Band gap and mean nearest-neighbour distance across crystals of space group R3m

The table below lists the band gap and mean nearest-neighbour distance of 8 crystals of space group R3m, calculated with PBEsol in Quantum ESPRESSO 7.5.

| crystal | band gap (eV) | mean nearest-neighbour distance (Å) |
|---|---|---|
| PbTiO3 | 2.16 | 1.99 |
| SrCaTi2O6 | 2.20 | 2.01 |
| SnGeSiC | 0.00 | 2.09 |
| ZnSe | 1.25 | 2.44 |
| Ga5Sb2As3 | 0.00 | 2.50 |
| In7AsP6 | 0.25 | 2.55 |
| BaCaCl2F2 | 5.64 | 2.57 |
| Zn3HgTe4 | 0.34 | 2.65 |

In this table, the mean nearest-neighbour distance and the band gap show no clear relation.

Measured band gaps are usually larger than those calculated with PBEsol.